**Change in volume per atom, gap between filled and empty levels and distance to the site's neighbours of gallium-doped crystals that contain nitrogen**

The table lists change in volume per atom, gap between filled and empty levels and distance to the site's neighbours for 6 gallium-doped crystals that contain nitrogen, calculated with PBEsol in VASP.

```
crystal     crystal structure                      defect  change in volume (%)  gap between filled and empty levels (eV)  mean distance to neighbours (Å)
Sc2AlIn3N6                 Pm  Ga-doped, cell of 24 atoms                -0.638                                      1.92                           2.2957
YSc5N6                   P2/m  Ga-doped, cell of 24 atoms                -0.963                                      0.07                           2.2288
AlIn2N3                  P3m1  Ga-doped, cell of 36 atoms                 0.390                                      0.17                           2.0442
HfGe5N8                   I-4  Ga-doped, cell of 28 atoms                 0.724                                      0.00                           1.9573
Ge3N4                   I-43d  Ga-doped, cell of 28 atoms                 0.837                                      0.00                           1.9065
Si5GeN8                    Cc  Ga-doped, cell of 28 atoms                 2.142                                      0.00                           1.8737
```

The mean gap between filled and empty levels is 0.00 eV among the 3 crystals that contain germanium and 0.72 eV among the others. Distance to the site's neighbours and gap between filled and empty levels tend to rise together. Ga-doped YSc5N6 is an exception: its distance to the site's neighbours is larger than that of Ga-doped AlIn2N3 (2.2288 Å against 2.0442 Å), yet its gap between filled and empty levels is smaller (0.07 eV against 0.17 eV).